For 19 crystals of four elements, we calculate the mean nearest-neighbour distances with PET-OMat-S, running the calculations in UPET 0.3.1, and collect the results in the table below. We take the mean atomic mass straight from each formula rather than from the calculations.

| crystal | structure | mean atomic mass (u) | mean nearest-neighbour distance (Å) |
|---|---|---|---|
| SnPbBiSb | R3m | 164.2 | 3.09 |
| BaMgTeSe | R3m | 92.1 | 3.05 |
| CdPb2Te2Se | I4/mmm | 143.5 | 2.89 |
| Sc2GeTe2Se2 | Imm2 | 82.2 | 2.72 |
| Al4NiPtRu2 | P4/mmm | 70.5 | 2.58 |
| TiPtSiGe | Pmn2_1 | 85.9 | 2.57 |
| NiCu5AgPt | Pmm2 | 84.9 | 2.56 |
| MnAlNiPd | P4mm | 61.8 | 2.54 |
| Sr2CuBr2O2 | I4/mmm | 61.5 | 2.51 |
| LiCu4Bi2P | P4/mmm | 88.8 | 2.49 |
| Al4Ga2As5P | P3m1 | 54.4 | 2.46 |
| GaCuTeS | Pm | 73.2 | 2.39 |
| Si20Ge2SnPb | P1 | 43.0 | 2.39 |
| Fe2PdPtB2 | Fmm2 | 72.5 | 2.27 |
| TaAlSiC | R3m | 62.0 | 2.26 |
| Ca2NbBiO6 | P4/mmm | 47.8 | 2.23 |
| CrInFeO4 | R3m | 41.0 | 2.04 |
| Mg2WGeO6 | R3 | 40.1 | 2.01 |
| AlBPN | I2_12_12_1 | 20.7 | 1.82 |

The mean nearest-neighbour distance ranges from 1.82 Å for AlBPN up to 3.09 Å for SnPbBiSb. Crystals with a higher mean atomic mass mostly have a larger mean nearest-neighbour distance as well.

With a mean atomic mass of 88.8 u, LiCu4Bi2P outranks Al4NiPtRu2 at 70.5 u. Its mean nearest-neighbour distance, however, comes out smaller: 2.49 Å for LiCu4Bi2P against 2.58 Å for Al4NiPtRu2. A further counterexample comes from GaCuTeS and MnAlNiPd. GaCuTeS carries the higher mean atomic mass (73.2 u against 61.8 u), and still its mean nearest-neighbour distance comes out smaller, at 2.39 Å compared with 2.54 Å for MnAlNiPd.